### Results for crystals that contain chromium: maximum atomic spin moment and volume per atom

The table lists the maximum atomic spin moment and volume per atom of 7 crystals that contain chromium. All values were calculated with PBE+U in VASP 6.6.1.

```json
[
  {"crystal": "MnZnCr3O8", "structure": "P6_3mc", "max. spin moment of an atom (μB)": 4.4, "volume per atom (Å³)": 11.2},
  {"crystal": "Li2CrSiO5", "structure": "Pmn2_1", "max. spin moment of an atom (μB)": 2.1, "volume per atom (Å³)": 10.2},
  {"crystal": "Mg2MnCrF10", "structure": "P2_1/c", "max. spin moment of an atom (μB)": 3.8, "volume per atom (Å³)": 12.8},
  {"crystal": "ZnCr2O4", "structure": "I4_1/amd", "max. spin moment of an atom (μB)": 2.9, "volume per atom (Å³)": 10.9},
  {"crystal": "Sr2CrInO5", "structure": "Ima2", "max. spin moment of an atom (μB)": 2.9, "volume per atom (Å³)": 14.6},
  {"crystal": "Na3Li5CrO6", "structure": "P6_3cm", "max. spin moment of an atom (μB)": 2.0, "volume per atom (Å³)": 12.1},
  {"crystal": "CaCr2P2O10", "structure": "Fddd", "max. spin moment of an atom (μB)": 2.6, "volume per atom (Å³)": 11.2}
]
```

No clear trend links the volume per atom to the maximum atomic spin moment in these crystals. For Sr2CrInO5, the volume per atom is 14.6 Å³. No other crystal here reaches that. At the other end stands Li2CrSiO5, with 10.2 Å³.